**Crystals that contain ruthenium: band gaps**

Calculated with PBE0 in VASP: band gaps for 8 crystals that contain ruthenium. All structures had been relaxed with PBEsol before these calculations. The mean atomic mass is fixed by the formula and is not a result of the runs.

| crystal | mean atomic mass (u) | band gap (eV) |
|---|---|---|
| Ru4Te5Se3 (R3) | 106.60 | 1.548 |
| RuTeSe (P2_13) | 102.55 | 1.807 |
| RuSbAs (Pmn2_1) | 99.25 | 1.303 |
| Ru2TeSe3 (P2_1) | 94.44 | 1.622 |
| RuSe2 (Pa-3) | 86.34 | 1.862 |
| RuSe2 (Pnnm) | 86.34 | 2.025 |
| RuAsP (Pmn2_1) | 68.99 | 1.665 |
| LiRuN (P6_3mc) | 40.67 | 1.299 |

- Between band gap and mean atomic mass the table shows no evident link.
- Similar band gap, different mean atomic mass: RuSbAs at 1.303 eV and 99.25 u, LiRuN at 1.299 eV and 40.67 u.
- Band gap is largest for RuSe2 (Pnnm) (2.025 eV) and smallest for LiRuN (1.299 eV).
- The 5 crystals that contain selenium have a mean band gap of 1.773 eV, the rest 1.422 eV.